Computed values of change in volume per atom, maximum gap near the Fermi level and distance to the site's neighbours for point defects in crystals that contain magnesium

This entry records calculated change in volume per atom, maximum gap near the Fermi level and distance to the site's neighbours for 13 point defects in crystals that contain magnesium. All values were obtained with r2SCAN as implemented in VASP.

```
crystal      crystal structure                      defect  change in volume (%)  max. gap near the Fermi level (eV)  mean distance to neighbours (Å)
Li2Mg2BiAs               P-4m2  Cu-doped, cell of 24 atoms                -2.493                                 0.5                            2.973
Mg5Te3Se2                 R-3m  Hg-doped, cell of 30 atoms                 1.204                                 0.4                            2.968
Na2MgSe2                  Ibam  As-doped, cell of 30 atoms                 0.387                                 1.6                            2.967
MgSe2                     Pa-3  Br-doped, cell of 24 atoms                 0.972                                 1.0                            2.772
Mg2BeCd2Te5                R3m  Sb-doped, cell of 30 atoms                -0.140                                 1.8                            2.750
MgZnSi2As4                 I-4                      25% Ga                 1.314                                 1.4                            2.436
Mg3MoN4                 Pmn2_1   P-doped, cell of 32 atoms                 4.129                                 2.6                            2.391
Mg4SiSnO8                F-43m  Cd-doped, cell of 28 atoms                 3.308                                 2.8                            2.244
SrMg2N2                   P4mm                      25% Cu                -1.939                                 0.3                            2.136
Mg2ZnO3                  P-6m2  Ga-doped, cell of 36 atoms                 0.867                                 2.3                            1.975
MgZnO2                     R3m  Ni-doped, cell of 32 atoms                -0.195                                 1.2                            1.966
MgCr4CoO8                F-43m                     6.25% N                -0.492                                 0.7                            1.942
MgZn2O3                     R3  Ga-doped, cell of 24 atoms                 1.224                                 1.7                            1.894
```

Cu-doped Li2Mg2BiAs shows the largest distance to the site's neighbours, 2.973 Å, whereas Ga-doped MgZn2O3 shows the smallest, 1.894 Å. Within this set, the maximum gap near the Fermi level shows no evident dependence on the distance to the site's neighbours. Hg-doped Mg5Te3Se2 and As-doped Na2MgSe2 have nearly the same distance to the site's neighbours (2.968 Å and 2.967 Å) but clearly different values of the maximum gap near the Fermi level (0.4 eV and 1.6 eV).